# Data set: mean nearest-neighbour distance and surface energy of films with (001) faces

The table below collects the mean nearest-neighbour distance and surface energy for 17 films with (001) faces. Every value comes from a PBE calculation carried out in VASP 6.6.1.

```
crystal,crystal structure,film,mean nearest-neighbour distance (Å),surface energy (J/m²)
Ag2CO3(001),P2_1/m,5.0 Å,1.563,0.3
LaSb(001),rock salt,16.4 Å,3.235,0.5
LaAs(001),rock salt,9.3 Å,3.040,0.6
NiAs2(001),Pa-3,5.8 Å,2.284,0.6
Al2Cu(001),C2/m,18.0 Å,2.620,0.7
RuTe2(001),Pa-3,12.9 Å,2.611,0.8
Al3Ag2(001),C2/m,10.0 Å,2.676,0.9
AlAg(001),I4_1/amd,8.4 Å,2.858,1.0
Al(001),fcc,4.0 Å,2.856,1.0
HfTiO4(001),P2/c,7.7 Å,1.948,1.1
ScN(001),rock salt,9.0 Å,2.194,1.2
ZrO2(001),P2_1/c,10.6 Å,2.015,1.2
CoGe(001),P2_13,9.3 Å,2.364,1.3
Cu(001),fcc,10.9 Å,2.543,1.4
ZrTi4N5(001),Immm,15.3 Å,2.083,2.6
Hf2Cu(001),I4/mmm,16.8 Å,2.822,2.6
IrRu(001),Pmmn,9.5 Å,2.631,3.5
```

No clear trend connects the mean nearest-neighbour distance with the surface energy here. The mean nearest-neighbour distance hardly separates Al(001) (2.856 Å) from Hf2Cu(001) (2.822 Å), while the surface energy does: 1.0 J/m² against 2.6 J/m². Among the crystals listed, the highest surface energy belongs to IrRu(001) (3.5 J/m²) and the lowest surface energy to Ag2CO3(001) (0.3 J/m²).